The table below lists the formation energy, minimum direct gap, effective electron mass and volume per atom of 7 crystals of space group R-3m that contain phosphorus, all calculated with r2SCAN in GPAW.

```
crystal	formation energy (eV/atom)	minimum direct gap (eV)	electron mass (mₑ)	volume per atom (Å³)
B6P	-0.32	2.744	0.4	8.7
K4ZnP2	-0.53	1.431	0.3	33.8
K4HgP2	-0.50	1.370	0.3	35.5
Cs4HgP2	-0.49	1.322	0.3	45.4
Rb4HgP2	-0.47	1.196	0.3	40.3
SrP2C	-0.19	1.191	0.3	30.9
CaP2C	-0.13	1.057	0.8	27.1
```

Crystals with a higher formation energy tend to have a larger effective electron mass as well, although the relation is not strict. Not every pair follows this rule. With -0.19 eV/atom against -0.32 eV/atom, SrP2C has a higher formation energy than B6P, but its effective electron mass is smaller: 0.3 mₑ compared with 0.4 mₑ. Averaged over the 3 crystals that contain mercury, the formation energy is -0.49 eV/atom. For the remaining crystals the mean is -0.29 eV/atom.